We ran PBE calculations in VASP 6.6.1 for 12 crystals of space group R-3m. The table shows the resulting mean nearest-neighbour distance and effective hole mass.

```json
[
  {"crystal": "Li4BrCl3", "mean nearest-neighbour distance (Å)": 2.608, "hole mass (mₑ)": 0.892},
  {"crystal": "LuTlO2", "mean nearest-neighbour distance (Å)": 2.437, "hole mass (mₑ)": 0.553},
  {"crystal": "Y3Ga2N5", "mean nearest-neighbour distance (Å)": 2.323, "hole mass (mₑ)": 0.400},
  {"crystal": "Pb4BiSb3O14", "mean nearest-neighbour distance (Å)": 2.238, "hole mass (mₑ)": 4.375},
  {"crystal": "RbLuO2", "mean nearest-neighbour distance (Å)": 2.448, "hole mass (mₑ)": 0.946},
  {"crystal": "BaSr2P2O8", "mean nearest-neighbour distance (Å)": 1.804, "hole mass (mₑ)": 2.063},
  {"crystal": "SrMgS2", "mean nearest-neighbour distance (Å)": 2.766, "hole mass (mₑ)": 0.477},
  {"crystal": "Cs4TaBiCl12", "mean nearest-neighbour distance (Å)": 2.770, "hole mass (mₑ)": 3.314},
  {"crystal": "BP", "mean nearest-neighbour distance (Å)": 1.870, "hole mass (mₑ)": 0.264},
  {"crystal": "Mn2PCl", "mean nearest-neighbour distance (Å)": 2.514, "hole mass (mₑ)": 0.812},
  {"crystal": "Li4AgBr5", "mean nearest-neighbour distance (Å)": 2.782, "hole mass (mₑ)": 1.458},
  {"crystal": "HfSn3S8", "mean nearest-neighbour distance (Å)": 2.585, "hole mass (mₑ)": 1.042}
]
```

Of all crystals in the table, Li4AgBr5 has the largest mean nearest-neighbour distance (2.782 Å). BaSr2P2O8 has the smallest mean nearest-neighbour distance (1.804 Å). The mean nearest-neighbour distance does not tell you much about the effective hole mass here. We see no clear trend. Compare Cs4TaBiCl12 and Li4AgBr5. The mean nearest-neighbour distance is nearly equal (2.770 Å and 2.782 Å). The effective hole mass, however, is 3.314 mₑ and 1.458 mₑ.